Using GPAW 26.7.0 at the r2SCAN level, we have calculated the density of states near the Fermi level and surface energy of 10 films with (10-10) faces. The results are collected in the table below.

| crystal | crystal structure | film | DOS within 0.2 eV of the Fermi level (states/eV per atom) | surface energy (J/m²) |
|---|---|---|---|---|
| PdTe(10-10) | NiAs type | 14.4 Å | 0.5 | 0.5 |
| BaMg2(10-10) | P6_3/mmc | 5.7 Å | 1.0 | 0.5 |
| NiAs(10-10) | NiAs type | 12.5 Å | 0.5 | 0.9 |
| RhPb(10-10) | P6/mmm | 18.0 Å | 0.5 | 1.0 |
| Y(10-10) | hcp | 12.5 Å | 1.7 | 1.0 |
| MgAl2AgAu2(10-10) | P-3m1 | 7.8 Å | 0.2 | 1.1 |
| Nb2Al3Cu(10-10) | P6_3/mmc | 4.4 Å | 0.8 | 2.2 |
| Ir(10-10) | hcp | 7.1 Å | 1.3 | 2.4 |
| NbMo2(10-10) | P-3m1 | 3.9 Å | 1.1 | 3.0 |
| Ta2NbC3(10-10) | P-3m1 | 10.9 Å | 0.4 | 3.3 |

Within this set, the surface energy shows no evident dependence on the density of states near the Fermi level. Values of the density of states near the Fermi level range from 0.2 states/eV per atom for MgAl2AgAu2(10-10) to 1.7 states/eV per atom for Y(10-10).